Listed below are the elastic constant C13, shear modulus, transverse speed of sound and minimum optical phonon frequency of 8 crystals that contain mercury, each of them calculated at the PET-OMAD-S level with UPET.

```
crystal     structure  C13 (GPa)  shear modulus (GPa)  transverse speed of sound (km/s)  min. optical phonon at Γ (cm⁻¹)
Ag2HgSiTe4      I-42m      38.71                 14.0                             1.475                            21.75
Mg2HgTe2Se      I-4m2      35.45                 10.7                             1.438                            22.54
Zn2HgTe2Se      I-4m2      41.88                 20.0                             1.746                            29.53
CdHg5Te3S3       P3m1      32.89                 13.3                             1.341                            14.49
Zn2Hg2TeS3       P3m1      40.71                 17.3                             1.630                            20.34
CdHgS2            R3m      43.12                 15.7                             1.585                            29.86
HgPb2TeS2        P3m1       6.52                  5.7                             0.875                            26.10
Hg2Pt          P4/mmm      87.88                 29.0                             1.382                            48.59
```

Looking across the table, the elastic constant C13 is mostly higher where the shear modulus is higher, even if this does not hold for every pair of crystals. The comparison between Zn2HgTe2Se and CdHgS2 does not fit this picture. The shear modulus of Zn2HgTe2Se is 20.0 GPa, higher than the 15.7 GPa of CdHgS2, but the elastic constant C13 of Zn2HgTe2Se is lower, at 41.88 GPa compared with 43.12 GPa. Within this set, Hg2Pt has the highest shear modulus, at 29.0 GPa, whereas HgPb2TeS2 has the lowest shear modulus, at 5.7 GPa.